# Computed surface energy, electron affinity and ionisation energy across films with (100) faces

Calculations with HSE06 in the unnamed plane-wave code gave the surface energy, electron affinity and ionisation energy shown here. The set covers 12 films with (100) faces.

```
crystal          crystal structure    film  surface energy (J/m²)  electron affinity (eV)  ionisation energy (eV)
Ba2MgAs2(100)               Cmc2_1   6.8 Å                    0.8                   2.885                     3.5
GeSn4Te5(100)                   I4   9.8 Å                    0.2                   3.541                     4.7
Ca2PtO4(100)                  Pbam  14.3 Å                    2.0                   3.596                     5.2
Al2CuAgTe4(100)              I-42m  15.2 Å                    0.7                   4.336                     5.6
Cu2GeSe2S(100)              Cmc2_1   5.8 Å                    0.2                   3.977                     5.8
ZnCd4Te4Se(100)              I-4m2   4.5 Å                    0.2                   3.287                     5.9
Zn4CdTeSe4(100)               Imm2   8.2 Å                    0.3                   3.553                     6.0
ZnHgSe2(100)                Pna2_1  14.3 Å                    0.2                   4.508                     6.0
Zn3Hg2Se5(100)                Imm2   4.1 Å                    0.2                   3.530                     6.2
TaZn2N3(100)                Cmc2_1  14.6 Å                    1.0                   2.727                     6.2
Ag3AsS4(100)                Pmn2_1  15.5 Å                    0.2                   4.220                     6.4
TeO2(100)                 P4_12_12   7.3 Å                    0.4                   2.271                     6.5
```

The ionisation energy is highest for TeO2(100) and lowest for Ba2MgAs2(100). The two values are 6.5 eV and 3.5 eV. The surface energy and the ionisation energy show no clear relation in this table.